This table holds minimum optical phonon frequency, band gap and maximum zone-centre phonon frequency without LO shift of 16 crystals that contain scandium. Each value is an LDA result from the unnamed code.

| crystal | min. optical phonon at Γ (cm⁻¹) | band gap (eV) | max. phonon at Γ, no LO shift (cm⁻¹) |
|---|---|---|---|
| LuSc2BiO6 (P4/mmm) | -239 | 1.30 | 822.80 |
| Sc2Te2Se (I-4m2) | -44 | 0.00 | 299.20 |
| ScAgO2 (P3m1) | 26 | 0.57 | 714.85 |
| ScPO4 (I-4) | 32 | 5.15 | 1101.43 |
| Sc3AlN4 (Pm-3m) | 68 | 0.21 | 573.76 |
| MgSc4Al2Cd (R-3m) | 89 | 0.00 | 288.78 |
| Sc3GaN4 (Cmmm) | 101 | 0.33 | 680.42 |
| ScInN2 (P-3m1) | 115 | 1.23 | 573.14 |
| Sc2InN3 (P-3m1) | 123 | 0.92 | 629.59 |
| Sc2GaCo (P4/mmm) | 131 | 0.00 | 275.60 |
| Sc3InN4 (Cmmm) | 139 | 0.64 | 635.09 |
| Sc2AlCo (P4/mmm) | 153 | 0.00 | 290.38 |
| YSc2N3 (P-3m1) | 158 | 0.00 | 627.32 |
| ScPdSn (half-Heusler) | 160 | 0.00 | 215.03 |
| ScAlN2 (P3m1) | 215 | 3.24 | 671.96 |
| Sc3TiN4 (Pm-3m) | 248 | 0.00 | 583.15 |

Split the table into the 3 crystals that contain oxygen and the rest. The mean band gap is 2.34 eV in the first group and 0.51 eV in the second. As a rule, where the band gap is larger, the maximum zone-centre phonon frequency without LO shift is higher too. Against the trend, ScInN2 has a larger band gap than Sc3GaN4, 1.23 eV against 0.33 eV, and a maximum zone-centre phonon frequency without LO shift that is lower, 573.14 cm⁻¹ against 680.42 cm⁻¹. The same break shows for Sc3AlN4 against YSc2N3. With the larger band gap, 0.21 eV against 0.00 eV, Sc3AlN4 still has a maximum zone-centre phonon frequency without LO shift that is lower, 573.76 cm⁻¹ against 627.32 cm⁻¹. Usually, LDA gives band gaps smaller than those measured. In this table, a negative frequency marks an imaginary mode. Such a mode means that the structure is not stable in this form.